## Data on crystals that contain selenium: band gaps

Calculations with G0W0@LDA in ABINIT provided the band gaps for the 10 crystals that contain selenium in the following table. With PBEsol, the crystal structures had been relaxed prior to the calculations reported here. The mean atomic mass is not a result of the calculations but follows directly from the formula.

| crystal | band gap (eV) | mean atomic mass (u) |
|---|---|---|
| MgSe (wurtzite) | 3.81 | 51.64 |
| Na4SeS (P4/mmm) | 3.43 | 33.83 |
| CaZrSeO2 (P4/mmm) | 3.15 | 48.45 |
| Mg3Te2Se (P3m1) | 3.00 | 67.85 |
| BaZrSeO2 (P4/mmm) | 2.67 | 67.90 |
| Cu2Se (Pn-3m) | 2.59 | 68.69 |
| BeCd2Se3 (P3m1) | 1.60 | 78.46 |
| Cd2SeS (P-4m2) | 1.44 | 83.96 |
| ZnCd2Se3 (P3m1) | 1.15 | 87.85 |
| HgPbSeS (P3m1) | 0.58 | 129.71 |

There is a tendency for the band gap to be smaller where the mean atomic mass is higher. One case against the tendency: MgSe, with a higher mean atomic mass than Na4SeS (51.64 u against 33.83 u), has a band gap of 3.81 eV, which is larger than the 3.43 eV of Na4SeS.

Calculations of this kind do not show whether all of these crystals can be made. Some of them exist only on paper.